# Calculated Debye temperature, shear modulus and volume per atom for crystals that contain zinc

Using MACE with MACE-MPA-0, we calculated the Debye temperature, shear modulus and volume per atom of 14 crystals that contain zinc. The table summarises these values. It is worth remembering that not all crystals considered here are known to be makeable. Calculations of this kind cannot settle that, and some exist only on paper.

| crystal | structure | elastic Debye temperature (K) | shear modulus (GPa) | volume per atom (Å³) |
|---|---|---|---|---|
| MgZnHg2Te4 | Pmm2 | 160 | 14.68 | 34.6 |
| Zn4Cd3HgSe8 | R3m | 196 | 17.04 | 26.9 |
| ZnIn4CdS8 | F-43m | 269 | 24.15 | 22.8 |
| La3ZnO4 | P-43m | 168 | 9.80 | 22.8 |
| Mg5ZnSe6 | Cmmm | 365 | 40.82 | 20.6 |
| ZnCu3S4 | P3m1 | 291 | 22.66 | 18.6 |
| BaZn3Pb2O6 | C2 | 237 | 22.74 | 16.7 |
| Ta3Nb3Zn4 | Amm2 | 272 | 46.06 | 16.7 |
| Mg2ZnCdO4 | Amm2 | 352 | 27.51 | 14.0 |
| ZnNi2Pt3 | C2/m | 304 | 73.63 | 13.7 |
| MgZn4CdO6 | Cm | 364 | 34.80 | 13.0 |
| Ta2ZnCdO7 | Imma | 465 | 82.58 | 12.9 |
| Mg2ZnCuO4 | Amm2 | 379 | 27.26 | 12.7 |
| ZnCo4Ge3 | R3 | 436 | 80.22 | 12.4 |

There is a general tendency for the shear modulus to be higher in crystals whose Debye temperature is higher. Compare Mg2ZnCuO4 with Ta3Nb3Zn4. Although the Debye temperature of Mg2ZnCuO4 (379 K) is higher than that of Ta3Nb3Zn4 (272 K), the shear modulus of Mg2ZnCuO4 (27.26 GPa) is lower than that of Ta3Nb3Zn4 (46.06 GPa).

We see the same kind of departure when comparing Mg5ZnSe6 with ZnNi2Pt3. Here Mg5ZnSe6 has the higher Debye temperature, 365 K as opposed to 304 K, and yet its shear modulus (40.82 GPa) is lower than that of ZnNi2Pt3 (73.63 GPa). The highest shear modulus in the table belongs to Ta2ZnCdO7 (82.58 GPa). The lowest shear modulus belongs to La3ZnO4 (9.80 GPa).